## Calculated surface energy, maximum atomic spin moment and density of states near the Fermi level of films that contain copper

This table gives the surface energy, maximum atomic spin moment and density of states near the Fermi level of 10 films that contain copper. All values were calculated with PBEsol using the unnamed code.

| crystal | crystal structure | film | surface energy (J/m²) | max. spin moment of an atom (μB) | DOS within 0.2 eV of the Fermi level (states/eV per atom) |
|---|---|---|---|---|---|
| Co6Cu(11-20) | R-3m | 6.1 Å | 2.77 | 1.9 | 1.081 |
| CoCu2(100) | C2/m | 18.4 Å | 2.25 | 1.6 | 0.985 |
| CoCuAg(11-20) | P3m1 | 6.6 Å | 1.49 | 1.8 | 0.868 |
| CoCu2Ag(11-20) | P3m1 | 7.8 Å | 1.49 | 1.8 | 0.709 |
| Al5FeCu4(010) | C2/m | 6.0 Å | 1.65 | 1.9 | 0.535 |
| MgZnCuO3(11-20) | P3m1 | 6.4 Å | 1.03 | 0.5 | 0.427 |
| RbCuBr3(010) | Pbcn | 12.2 Å | 0.09 | 0.4 | 0.360 |
| Sr2CoCu2S2O2(100) | I4/mmm | 5.7 Å | 0.95 | 1.9 | 0.330 |
| Sr2FeCuSO3(100) | P4/nmm | 3.8 Å | 0.81 | 3.5 | 0.278 |
| CuWO4(001) | P2/c | 7.5 Å | 0.92 | 0.6 | 0.189 |

There is a general tendency for the density of states near the Fermi level to be higher when the surface energy is higher. For CuWO4(001) and RbCuBr3(010), the trend is reversed: CuWO4(001) has the higher surface energy of the two (0.92 J/m² and 0.09 J/m²), but the density of states near the Fermi level of CuWO4(001) (0.189 states/eV per atom) is lower than that of RbCuBr3(010) (0.360 states/eV per atom). Separating the 5 crystals that contain cobalt from the rest gives mean surface energies of 1.79 J/m² and 0.90 J/m², respectively. Co6Cu(11-20) has the highest surface energy in the table, at 2.77 J/m², while the lowest surface energy, 0.09 J/m², belongs to RbCuBr3(010).